### Calculated density, formation energy and minimum direct gap of crystals that contain boron

The density, formation energy and minimum direct gap of 6 crystals that contain boron were computed with VASP, using rSCAN, and are shown in the following table.

```
crystal         density (g/cm³)  formation energy (eV/atom)  minimum direct gap (eV)
B2AsN (P-4m2)              4.82                        0.03                      0.2
InBP2 (P-4m2)              4.38                       -0.02                      0.7
GaBP2 (P-4m2)              3.79                       -0.27                      1.0
AlBP2 (P-4m2)              2.62                       -0.35                      1.0
ScB3N4 (P-43m)             3.56                       -0.77                      4.0
BSbO4 (I-4)                4.15                       -1.80                      3.7
```

In most cases, the crystals with a larger minimum direct gap are those with a lower density. One exception is BSbO4. Its minimum direct gap is larger than that of AlBP2 (3.7 eV against 1.0 eV), and still its density, at 4.15 g/cm³, is higher than that of AlBP2, at 2.62 g/cm³. Of the crystals in the table, B2AsN has the highest density (4.82 g/cm³) and AlBP2 the lowest (2.62 g/cm³). Going down a group in the series AlBP2 2.62 g/cm³, GaBP2 3.79 g/cm³, InBP2 4.38 g/cm³, the density increases at every step.